**Single layers, calculated effective hole mass, minimum direct gap and effective electron mass**

This entry records effective hole mass, minimum direct gap and effective electron mass for 11 single layers. None of the values are measured: each comes from an r2SCAN calculation in VASP 6.6.1.

| crystal | hole mass (mₑ) | minimum direct gap (eV) | electron mass (mₑ) |
|---|---|---|---|
| PH6CF | 2.981 | 5.219 | 0.821 |
| GaGe2SbS5 | 0.576 | 0.881 | 0.569 |
| Sc5BiTe7Se2 | 0.339 | 1.032 | 0.597 |
| Sc3BiTe3Se3 | 0.414 | 1.521 | 0.863 |
| Sn2PNCl2 | 0.273 | 0.988 | 0.192 |
| ZrHfSn2S8 | 0.379 | 1.905 | 0.800 |
| W2TeSe3 | 0.432 | 1.499 | 0.354 |
| VReTe4 | 1.048 | 0.805 | 0.803 |
| Sb6Te4Se4S | 0.524 | 1.087 | 0.129 |
| ScGeBiSe4 | 0.443 | 1.389 | 0.373 |
| ReMoS4 | 1.030 | 0.717 | 1.259 |

As far as this table goes, knowing the effective hole mass of a crystal tells one little about its minimum direct gap. Of the crystals listed, PH6CF has the largest minimum direct gap, at 5.219 eV, whilst ReMoS4 has the smallest, at 0.717 eV.